**Gap between filled and empty levels and maximum atomic spin moment of point defects in crystals that contain nitrogen**

The table lists 18 point defects in crystals that contain nitrogen with their gap between filled and empty levels and maximum atomic spin moment. All values come from HSE03 calculations run in VASP. Before these calculations, the crystal structures had been relaxed. The method for that was r2SCAN.

| crystal | crystal structure | defect | gap between filled and empty levels (eV) | max. spin moment of an atom (μB) |
|---|---|---|---|---|
| LiSi2N3 | Cmc2_1 | Si vacancy, cell of 35 atoms | 0.8 | 1.099 |
| Al2GaInN4 | P-42m | Ti-doped, cell of 32 atoms | 0.7 | 0.887 |
| SiGe5N8 | Pm | Ge vacancy (site 3 of 5), cell of 27 atoms | 0.2 | 0.619 |
| Al5InN6 | R3 | Al vacancy (site 1 of 3), cell of 23 atoms | 0.2 | 0.536 |
| AlIn2N3 | Cm | In vacancy (site 3 of 4), cell of 35 atoms | 0.4 | 0.503 |
| CaLiN | Pnma | Ca vacancy, cell of 23 atoms | 0.2 | 0.495 |
| ScInN2 | Amm2 | Sc vacancy (site 2 of 3), cell of 23 atoms | 0.0 | 0.366 |
| Sc2AlInN4 | Pmm2 | In vacancy, cell of 31 atoms | 0.0 | 0.350 |
| Al3B4N7 | R3m | 4.76% C | 0.9 | 0.332 |
| Sc2GaIn2N5 | Cm | C-doped, cell of 30 atoms | 0.6 | 0.278 |
| Hf3N4 | I-43d | N interstitial, cell of 29 atoms | 0.0 | 0.269 |
| Si3Ge3N8 | Pm | Sb-doped, cell of 28 atoms | 0.7 | 0.217 |
| YN | P6_3/mmc | Si-doped, cell of 48 atoms | 0.8 | 0.213 |
| Al2GaB3N6 | P3m1 | Si-doped, cell of 48 atoms | 0.8 | 0.120 |
| Sc2InN3 | P-3m1 | In vacancy, cell of 47 atoms | 0.0 | 0.118 |
| AlGaB4N6 | Pm | Ge-doped, cell of 24 atoms | 0.2 | 0.114 |
| Mg2AlIN2 | I-4m2 | N vacancy, cell of 29 atoms | 0.2 | 0.103 |
| Si3N4 | I-43d | B-doped, cell of 28 atoms | 0.0 | 0.089 |

In the table, the Si vacancy in LiSi2N3 has the largest maximum atomic spin moment. That value is 1.099 μB. At the other end sits B-doped Si3N4, with 0.089 μB. The maximum atomic spin moment and the gap between filled and empty levels do not track each other here. Knowing one tells you little about the other. The maximum atomic spin moment of Si-doped Al2GaB3N6 is 0.120 μB. That of the In vacancy in Sc2InN3 is 0.118 μB, nearly the same. But their gap between filled and empty levels values, 0.8 eV and 0.0 eV, are clearly apart.